### Results for films with (010) faces: surface energy, density of states near the Fermi level, work function and mean nearest-neighbour distance

The table lists surface energy, density of states near the Fermi level, work function and mean nearest-neighbour distance for 11 films with (010) faces, calculated with PBEsol in Quantum ESPRESSO 7.5.

```
crystal           crystal structure    film  surface energy (J/m²)  DOS within 0.2 eV of the Fermi level (states/eV per atom)  work function (eV)  mean nearest-neighbour distance (Å)
V2C(010)                       Pbcn   5.7 Å                    3.7                                                      1.032                3.59                               1.9411
Ti3CN2(010)                    C2/c  13.5 Å                    3.5                                                      0.358                3.70                               2.0599
FeNiB(010)                     Ima2   5.0 Å                    3.2                                                      0.849                4.08                               2.0010
Nb2W3(010)                     Fmmm   6.8 Å                    3.2                                                      1.004                4.83                               2.7223
Pd2RhIr(010)                   C2/m   8.1 Å                    2.5                                                      1.615                4.91                               2.6023
Zr2HfAl3Ni3(010)               Amm2  17.7 Å                    2.3                                                      0.582                3.78                               2.5328
ZrNb3(010)                     Cmmm   7.2 Å                    2.0                                                      1.443                4.55                               2.8120
HfTaNbC3(010)                  Imm2   6.7 Å                    1.8                                                      0.223                3.38                               2.1766
TiIrSi2(010)                 P2_1/m   8.0 Å                    1.6                                                      0.620                4.85                               2.4073
Zr6CN5(010)                    Cmmm  13.7 Å                    1.5                                                      0.286                2.39                               2.2354
In5Sn(010)                     C2/m   3.4 Å                    0.5                                                      0.585                4.08                               3.0051
```

Of all the entries, Pd2RhIr(010) reaches the largest work function and Zr6CN5(010) the smallest, with 4.91 eV and 2.39 eV respectively. There is a general tendency for a higher density of states near the Fermi level to go with a larger work function. The tendency does not hold for V2C(010) and In5Sn(010). Although the density of states near the Fermi level of V2C(010) is higher (1.032 states/eV per atom compared with 0.585 states/eV per atom), its work function of 3.59 eV is smaller than the 4.08 eV of In5Sn(010). The same kind of deviation appears for ZrNb3(010) and TiIrSi2(010). With 1.443 states/eV per atom, ZrNb3(010) has the higher density of states near the Fermi level of the two (against 0.620 states/eV per atom for TiIrSi2(010)), and yet its work function of 4.55 eV is smaller than the value of 4.85 eV for TiIrSi2(010). Averaged over the 4 crystals that contain carbon, the work function is 3.27 eV, while the remaining crystals average 4.44 eV.